### Crystals that contain indium: computed minimum optical phonon frequency and elastic constant C44

The table lists minimum optical phonon frequency and elastic constant C44 for 10 crystals that contain indium, calculated at the PET-OMat-S level with UPET 0.3.1.

```
crystal                min. optical phonon at Γ (cm⁻¹)  C44 (GPa)
In3BrCl2 (P-6m2)                                    12       5.51
Al4In (R-3m)                                        25       7.52
InAuPdSn (F-43m)                                    26       9.42
In8SbAs2P5 (R3m)                                    20      21.28
In2Cu3Ag (P3m1)                                     42      22.50
AlInPt (half-Heusler)                              154      24.26
AlInCdO4 (R3m)                                      72      34.49
InAgAuPd (P3m1)                                     51      37.71
In2Co3Ni3C2 (P-4m2)                                 71      50.00
Sc4InN5 (I4/m)                                     165     143.90
```

As a rule, though not strictly, elastic constants C44 and minimum optical phonon frequencies rise together in this table. The tendency does not hold for InAgAuPd and AlInPt. With a higher elastic constant C44 (37.71 GPa against 24.26 GPa), InAgAuPd still has a lower minimum optical phonon frequency (51 cm⁻¹ against 154 cm⁻¹). The minimum optical phonon frequencies span 12 cm⁻¹ (In3BrCl2) to 165 cm⁻¹ (Sc4InN5).